Maximum atomic spin moment, gap between filled and empty levels and maximum shift of a host atom in a set of hydrogen interstitials

The table below lists the maximum atomic spin moment, gap between filled and empty levels and maximum shift of a host atom of 12 hydrogen interstitials, all of which were calculated with PBEsol in VASP 6.6.1.

```
crystal    crystal structure                            defect  max. spin moment of an atom (μB)  gap between filled and empty levels (eV)  max. shift of a host atom (Å)
AlF3               ReO3 type  H interstitial, cell of 33 atoms                               0.4                                      4.07                          0.013
LiBO2                  I-42d  H interstitial, cell of 33 atoms                               0.3                                      1.68                          0.192
C                   P6_3/mmc  H interstitial, cell of 49 atoms                               0.3                                      0.62                          0.352
NaCoO2                  R-3m  H interstitial, cell of 29 atoms                               0.8                                      0.55                          0.356
Cs2Se                   Pnma  H interstitial, cell of 25 atoms                               0.2                                      0.41                          0.104
AgCNO                    R3m  H interstitial, cell of 33 atoms                               0.3                                      0.22                          0.348
HfTiO4                    Pc  H interstitial, cell of 25 atoms                               0.4                                      0.17                          0.274
Li3SbS3                  R-3  H interstitial, cell of 29 atoms                               0.3                                      0.12                          0.429
NbFeO4                  P2/c  H interstitial, cell of 25 atoms                               3.9                                      0.02                          0.232
Al4GaInN6                 Cm  H interstitial, cell of 37 atoms                               0.2                                      0.00                          0.396
ZnS              zinc blende  H interstitial, cell of 33 atoms                               0.2                                      0.00                          0.578
MnGeO3                   R-3  H interstitial, cell of 41 atoms                               4.4                                      0.00                          0.517
```

The maximum shift of a host atom and the gap between filled and empty levels appear to be inversely linked, since a larger maximum shift of a host atom generally comes with a smaller gap between filled and empty levels in this set. The H interstitial in NaCoO2 does not follow this trend, however: its maximum shift of a host atom is larger than that of the H interstitial in NbFeO4 (0.356 Å against 0.232 Å), yet its gap between filled and empty levels, 0.55 eV, is larger than the 0.02 eV of the H interstitial in NbFeO4. The same kind of deviation also appears for the H interstitial in C and the H interstitial in Cs2Se. Although the H interstitial in C has the larger maximum shift of a host atom, with 0.352 Å compared to 0.104 Å for the H interstitial in Cs2Se, its gap between filled and empty levels is larger, at 0.62 eV against 0.41 eV.